## Calculated minimum direct gap, ionisation energy and electron affinity of films with (100) faces that contain oxygen

For 17 films with (100) faces that contain oxygen, the minimum direct gap, ionisation energy and electron affinity were calculated with HSE06@PBE using GPAW 26.7.0, and the results are collected in the following table. Prior to the calculations reported here, each structure was relaxed with PBEsol.

\begin{tabular}{lrrrrr}
\hline
crystal & crystal structure & film & minimum direct gap (eV) & ionisation energy (eV) & electron affinity (eV) \\
\hline
NaGeNO(100) & Pca2\_1 & 14.0 Å & 3.70 & 6.538 & 2.8 \\
GaNO4(100) & I-4 & 9.1 Å & 5.29 & 9.170 & 4.0 \\
GeO2(100) & Pbcn & 8.7 Å & 3.57 & 9.759 & 6.3 \\
NbGaO4(100) & C2/m & 11.9 Å & 5.44 & 8.930 & 3.6 \\
MgZnO2(100) & Pmn2\_1 & 6.5 Å & 4.00 & 7.247 & 3.3 \\
BAsO4(100) & I-4 & 4.5 Å & 4.74 & 7.726 & 3.0 \\
AlGaO3(100) & C2/m & 11.8 Å & 5.11 & 8.516 & 3.4 \\
ZnCdO2(100) & Pmn2\_1 & 8.5 Å & 2.23 & 7.136 & 4.9 \\
Al2O3(100) & – & 12 Å, Al at the surface & 6.36 & 8.283 & 2.1 \\
SiGeN2O(100) & P2\_1 & 19.2 Å & 4.57 & 7.783 & 3.3 \\
NbNO(100) & I4\_1md & 3.9 Å & 3.37 & 7.525 & 4.2 \\
SiO2(100) & I4\_1/amd & 7.0 Å & 6.57 & 8.557 & 2.2 \\
Y2O3(100) & – & 11 Å, O at the surface & 5.04 & 6.386 & 1.4 \\
SnO2(100) & P4\_2/mnm & 11.9 Å & 3.05 & 9.302 & 6.4 \\
LiSiNO(100) & Pca2\_1 & 10.4 Å & 5.15 & 7.024 & 1.9 \\
AlGa2InO6(100) & – & 13 Å, Al at the surface & 3.67 & 7.880 & 4.2 \\
HfO2(100) & rutile & 7.2 Å & 5.84 & 8.767 & 3.1 \\
\hline
\end{tabular}

A tendency can be seen for the minimum direct gap to be smaller in crystals whose electron affinity is larger. For GaNO4(100) and NaGeNO(100) the tendency does not hold. With 4.0 eV, the electron affinity of GaNO4(100) is larger than the 2.8 eV of NaGeNO(100), yet its minimum direct gap, 5.29 eV, is larger than 3.70 eV. Further, the minimum direct gap of NbGaO4(100) (5.44 eV) is larger than that of BAsO4(100) (4.74 eV), even though NbGaO4(100) has the larger electron affinity of the two, with 3.6 eV against 3.0 eV. Averaged over the 3 crystals that contain silicon, the electron affinity is 2.5 eV. For the remaining crystals the mean is 3.8 eV. The electron affinity spans from 1.4 eV for Y2O3(100) up to 6.4 eV for SnO2(100).